For 18 selenium-doped crystals, the table shows the gap between filled and empty levels and maximum atomic spin moment. These were obtained from PBEsol calculations in VASP.

\begin{tabular}{lrrrr}
\hline
crystal & crystal structure & defect & gap between filled and empty levels (eV) & max. spin moment of an atom (μB) \\
\hline
InP & zinc blende & Se-doped, cell of 32 atoms & 0.00 & 0.2 \\
SiN2 & Pa-3 & Se-doped, cell of 24 atoms & 0.16 & 0.3 \\
Na2HCl & R-3m & Se-doped, −0.8\% biaxial strain in the (0001) plane, cell of 28 atoms & 0.00 & 0.5 \\
Mg4AsBr3Cl2 & P-62m & Se-doped, cell of 30 atoms & 0.49 & 0.2 \\
Mg3Br4F2 & I4/mmm & Se-doped, cell of 36 atoms & 0.81 & 0.5 \\
SrHF & I-4m2 & Se-doped, +0.75\% biaxial strain in the (001) plane, cell of 24 atoms & 0.00 & 0.3 \\
Rb2IBr & P4/mmm & Se-doped, cell of 32 atoms & 0.00 & 0.5 \\
Ca3PI3 & I4\_132 & Se-doped, cell of 28 atoms & 0.00 & 0.1 \\
ZnCN2 & I-42d & Se-doped, cell of 32 atoms & 0.68 & 0.2 \\
MnS & R-3m & Se-doped, cell of 28 atoms & 0.35 & 4.0 \\
CuPN2 & I-42d & Se-doped, cell of 40 atoms & 0.00 & 0.2 \\
CuCSN & P6\_3mc & Se-doped, cell of 32 atoms & 0.00 & 0.3 \\
GaN & zinc blende & Se-doped, cell of 32 atoms & 0.29 & 0.3 \\
NaCl & Immm & Se-doped, +0.75\% biaxial strain in the (110) plane, cell of 32 atoms & 0.18 & 0.5 \\
PbClF & Pmmn & Se-doped, −2\% biaxial strain in the (100) plane, cell of 24 atoms & 0.00 & 0.3 \\
LiCl & Immm & Se-doped, +1.6\% biaxial strain in the (110) plane, cell of 32 atoms & 0.19 & 0.5 \\
CaCl2 & Pnnm & Se-doped, cell of 24 atoms & 0.70 & 0.5 \\
BN & – & Se-doped, sheet, cell of 32 atoms & 0.44 & 0.1 \\
\hline
\end{tabular}

Among the crystals, 3 contain phosphorus. Their mean gap between filled and empty levels is 0.00 eV, against 0.29 eV for the rest. Knowing the gap between filled and empty levels of a crystal here says little about its maximum atomic spin moment.